The table lists 9 point defects in crystals that contain nitrogen with their maximum gap near the Fermi level and substitution energy. All values come from PBEsol calculations run in VASP.

| crystal | crystal structure | defect | max. gap near the Fermi level (eV) | substitution energy (eV) |
|---|---|---|---|---|
| GaAl3N4 | P3m1 | Zn-doped, cell of 32 atoms | 3.072 | 2.51 |
| ZnN2O6 | Pa-3 | Si-doped, cell of 36 atoms | 2.980 | -3.56 |
| Zr3Ge3N8 | R-3m | O-doped, cell of 28 atoms | 1.127 | -2.20 |
| Y2ScInN4 | R-3m | Ca-doped, cell of 32 atoms | 0.911 | 3.01 |
| Ga5In3N8 | P3m1 | Al-doped, cell of 48 atoms | 0.225 | -1.68 |
| Al3GaIn2N6 | Cm | O-doped, cell of 36 atoms | 1.236 | -1.39 |
| ScInN2 | P4/mmm | Ti-doped, cell of 32 atoms | 0.615 | 1.22 |
| Ge2SiN4 | Imma | Al-doped, cell of 28 atoms | 2.400 | 1.23 |
| ScAlGaN3 | I4mm | Cd-doped, cell of 30 atoms | 0.785 | 2.85 |

In the table, Ca-doped Y2ScInN4 has the highest substitution energy. That value is 3.01 eV. At the other end sits Si-doped ZnN2O6, with -3.56 eV. The substitution energy and the maximum gap near the Fermi level do not track each other here. Knowing one tells you little about the other.

Look at the 3 crystals that contain scandium. On average their substitution energy is 2.36 eV. For the rest it is -0.85 eV. Take Ti-doped ScInN2 and Al-doped Ge2SiN4. The substitution energy barely differs, 1.22 eV versus 1.23 eV. The maximum gap near the Fermi level does differ, 0.615 eV versus 2.400 eV.

The defects carry no charge. Their energies are given for exchange of atoms with the pure elements.